**Point defects in crystals that contain boron, calculated maximum gap near the Fermi level, outward shift of the neighbours and maximum shift of a host atom**

Calculated maximum gap near the Fermi level, outward shift of the neighbours and maximum shift of a host atom for 12 point defects in crystals that contain boron. Method GFN1-xTB, program tblite.

| crystal | crystal structure | defect | max. gap near the Fermi level (eV) | mean outward shift of neighbours (Å) | max. shift of a host atom (Å) |
|---|---|---|---|---|---|
| B6AsP5 | Cm | As-on-P antisite (site 5 of 5), cell of 36 atoms | 1.89 | 0.043 | 0.05 |
| B3AsP2 | Pmm2 | B vacancy (site 3 of 4), cell of 23 atoms | 0.40 | -0.172 | 0.19 |
| AlB5P3N3 | Cm | N-on-P antisite (site 2 of 3), cell of 36 atoms | 0.78 | -0.289 | 0.96 |
| B2AsN | P-4m2 | As-on-N antisite, cell of 32 atoms | 1.85 | 0.321 | 0.33 |
| B2PN | R3m | B-on-P antisite, cell of 28 atoms | 1.30 | -0.185 | 0.20 |
| B3PN2 | Cm | P-on-N antisite (site 4 of 4), cell of 36 atoms | 2.63 | 0.226 | 0.27 |
| BP | zinc blende | P-on-B antisite, cell of 32 atoms | 0.77 | 0.316 | 0.32 |
| BAs | – | As-on-B antisite, sheet, cell of 32 atoms | 0.78 | 0.025 | 0.23 |
| GaB5As6 | Pmm2 | B-on-As antisite (site 3 of 4), cell of 24 atoms | 0.29 | -0.244 | 0.25 |
| GaB3P4 | P-43m | Ga vacancy, cell of 31 atoms | 0.33 | -0.507 | 0.51 |
| BN | R3m | B-on-N antisite, cell of 64 atoms | 2.46 | 0.121 | 0.43 |
| B5AsP2N2 | Cm | P-on-B antisite (site 3 of 5), cell of 40 atoms | 1.61 | 0.199 | 0.41 |

The N-on-P antisite in AlB5P3N3 has the largest maximum shift of a host atom in the table, 0.96 Å. The As-on-P antisite in B6AsP5 has the smallest, 0.05 Å. No clear relation between outward shift of the neighbours and maximum shift of a host atom in this table. The 6 crystals that contain arsenic average 0.24 Å in maximum shift of a host atom. The others average 0.45 Å.